**Crystals that contain titanium compared by density, formation energy and mean nearest-neighbour distance**

This entry collects the density, formation energy and mean nearest-neighbour distance of 10 crystals that contain titanium. All values come from PBEsol calculations run in the unnamed code.

```json
[
  {"crystal": "ZrTi2NbSi6Ge2 (C222)", "density (g/cm³)": 5.5, "formation energy (eV/atom)": -0.608, "mean nearest-neighbour distance (Å)": 2.58},
  {"crystal": "ZrHfTi2N4 (C2/m)", "density (g/cm³)": 8.3, "formation energy (eV/atom)": -1.878, "mean nearest-neighbour distance (Å)": 2.16},
  {"crystal": "TiAl2 (Cmmm)", "density (g/cm³)": 3.6, "formation energy (eV/atom)": -0.440, "mean nearest-neighbour distance (Å)": 2.71},
  {"crystal": "Ti3Cr2N5 (C2/m)", "density (g/cm³)": 5.9, "formation energy (eV/atom)": -1.381, "mean nearest-neighbour distance (Å)": 2.02},
  {"crystal": "TiSiN (I4_1md)", "density (g/cm³)": 4.5, "formation energy (eV/atom)": -0.648, "mean nearest-neighbour distance (Å)": 1.95},
  {"crystal": "SrTiGa4 (P6/mmm)", "density (g/cm³)": 5.7, "formation energy (eV/atom)": -0.350, "mean nearest-neighbour distance (Å)": 2.64},
  {"crystal": "HfTiSe4 (P-4m2)", "density (g/cm³)": 6.9, "formation energy (eV/atom)": -0.897, "mean nearest-neighbour distance (Å)": 2.60},
  {"crystal": "Ti4Mo2CN (P-3m1)", "density (g/cm³)": 6.6, "formation energy (eV/atom)": -0.665, "mean nearest-neighbour distance (Å)": 2.27},
  {"crystal": "HfTi2WO8 (Pmm2)", "density (g/cm³)": 4.7, "formation energy (eV/atom)": -2.766, "mean nearest-neighbour distance (Å)": 1.88},
  {"crystal": "Ti12TlCd2Sn (P-6m2)", "density (g/cm³)": 6.7, "formation energy (eV/atom)": -0.100, "mean nearest-neighbour distance (Å)": 2.88}
]
```

Crystals with a larger mean nearest-neighbour distance tend to have a higher formation energy as well, though the trend is not strict. Compare ZrHfTi2N4 with TiSiN. The former has the larger mean nearest-neighbour distance, 2.16 Å against 1.95 Å, but its formation energy is lower, −1.878 eV/atom against −0.648 eV/atom.